Calculations with LDA+U, run in Quantum ESPRESSO, provide the band gap and volume per atom of the 13 crystals of three elements in the table below. The mean atomic mass in the table follows from the formula rather than from the calculations.

```
crystal           band gap (eV)  mean atomic mass (u)  volume per atom (Å³)
TiSiO4 (I4_1md)           1.982                  23.3                   8.9
MgZnO2 (R-3m)             3.087                  30.4                   9.2
ZnAl2O4 (spinel)          4.395                  26.2                   9.2
MgAl2O4 (spinel)          5.486                  20.3                   9.3
TiGeO4 (Cmmm)             1.489                  30.7                   9.8
Mg5ZnO6 (P-6m2)           2.964                  23.6                  10.7
CaTiO3 (Pnma)             2.674                  27.2                  10.8
Mg5CdO6 (P-6m2)           1.727                  27.5                  11.6
Mg5HgO6 (P-6m2)           0.000                  34.8                  12.0
ZnGeO2 (Cmmm)             0.468                  42.5                  14.3
VCdO3 (Cmcm)              1.149                  42.3                  15.6
HfTiS6 (Pm)               0.768                  52.3                  18.5
Cd4SeS3 (P3m1)            0.627                  78.1                  24.8
```

The smallest volume per atom belongs to TiSiO4 (8.9 Å³), the largest volume per atom to Cd4SeS3 (24.8 Å³). In most cases, a crystal with a higher mean atomic mass also shows a larger volume per atom. Compare MgZnO2 with Mg5ZnO6: the mean atomic mass is 30.4 u for MgZnO2 and 23.6 u for Mg5ZnO6, while the volume per atom is 9.2 Å³ and 10.7 Å³. So the crystal with the higher mean atomic mass here has the smaller volume per atom. TiGeO4 and CaTiO3 also break the tendency: TiGeO4 has the higher mean atomic mass, 30.7 u against 27.2 u, but its volume per atom of 9.8 Å³ is smaller than the 10.8 Å³ of CaTiO3.